**Worked example on crystals that contain chlorine: minimum direct gap and effective hole mass**

We calculated the minimum direct gap and effective hole mass for 8 crystals that contain chlorine with PBEsol in VASP 6.6.1. The results are given in the table.

| crystal | minimum direct gap (eV) | hole mass (mₑ) |
|---|---|---|
| Hg2Ge2N3Cl3 (R3) | 0.377 | 0.7 |
| Rb2AgSbCl6 (Fm-3m) | 2.263 | 0.4 |
| Y2I2NCl (P-4m2) | 0.641 | 0.4 |
| Li2AgCl3 (Immm) | 3.508 | 1.3 |
| Ca3SbCl3 (Pm-3m) | 1.648 | 0.3 |
| SeICl (R-3) | 1.219 | 0.8 |
| Cs4GaPCl12 (R-3m) | 0.722 | 2.7 |
| LaBi2ClO4 (P4/mmm) | 1.487 | 1.0 |

The largest effective hole mass in the table belonged to Cs4GaPCl12, at 2.7 mₑ, while Ca3SbCl3 had the smallest effective hole mass, at 0.3 mₑ. The minimum direct gap did not follow the effective hole mass in any clear way here.